On the band gap, formation energy and volume per atom of crystals that contain lutetium

Here we turn to 12 crystals that contain lutetium. Their band gap, formation energy and volume per atom, as listed in the table, come from calculations with PBE performed in VASP. Only the mean atomic mass is independent of the calculations. It is obtained from the formula of each crystal.

| crystal | mean atomic mass (u) | band gap (eV) | formation energy (eV/atom) | volume per atom (Å³) |
|---|---|---|---|---|
| Lu2Al3In3 (Pmm2) | 96.92 | 0.0 | -0.31 | 21.523 |
| LuIn2N3 (Immm) | 74.44 | 0.2 | -0.37 | 13.309 |
| Lu3In2Pt3Sn (Amm2) | 162.06 | 0.0 | -0.98 | 21.169 |
| LuPtSb (half-Heusler) | 163.94 | 0.0 | -1.16 | 23.354 |
| LuAlSe3 (C2/m) | 87.77 | 1.2 | -1.23 | 24.545 |
| LuMnCoO4 (R3m) | 50.41 | 0.0 | -2.11 | 12.153 |
| LuScIn2O6 (P-3m1) | 54.56 | 1.9 | -2.50 | 13.661 |
| LuScGa2O6 (P-3m1) | 45.54 | 2.6 | -2.73 | 11.761 |
| LuNbO4 (Pmc2_1) | 55.31 | 2.9 | -3.02 | 12.193 |
| La5LuO9 (P3m1) | 67.57 | 3.7 | -3.42 | 16.028 |
| Lu3TaO7 (Cmcm) | 74.35 | 3.4 | -3.43 | 12.619 |
| LuScO3 (R32) | 53.58 | 4.3 | -3.49 | 12.991 |

Within this set, Lu2Al3In3 shows the highest formation energy and LuScO3 the lowest. A higher formation energy generally goes along with a smaller band gap in this table.

The tendency is not without exceptions. Thus LuIn2N3 has a higher formation energy than LuMnCoO4 (-0.37 eV/atom against -2.11 eV/atom), yet its band gap is larger: 0.2 eV compared with 0.0 eV. A mean formation energy of -2.96 eV/atom holds for the 7 crystals that contain oxygen, and one of -0.81 eV/atom for all other entries. Whether every crystal listed here can actually be made is not something such calculations reveal, and some are known only on paper.